# Crystals of three elements: minimum direct gap and Young's modulus

Calculations with optPBE-vdW, performed in VASP, provide the minimum direct gap and Young's modulus of 9 crystals of three elements, which are shown in the table.

```
crystal                    minimum direct gap (eV)  Young's modulus (GPa)
SiSbTe3 (R-3)                                0.520                  27.89
InAgO2 (R-3m)                                0.932                  81.59
Sc2TeSe2 (R3m)                               1.108                  45.46
BaSiO3 (cubic perovskite)                    1.307                 300.28
Mg2TaN3 (C2/m)                               1.536                 331.35
ZnBeTe2 (P3m1)                               1.728                  69.36
SnPb3O6 (R3)                                 1.795                  60.67
NaAlTe2 (I-42d)                              2.145                  20.22
NbAlO4 (P2_12_12)                            2.551                 258.16
```

For the crystals listed, the minimum direct gap and the Young's modulus appear to vary independently of each other. The values of minimum direct gap span the interval between SiSbTe3, at 0.520 eV, and NbAlO4, at 2.551 eV.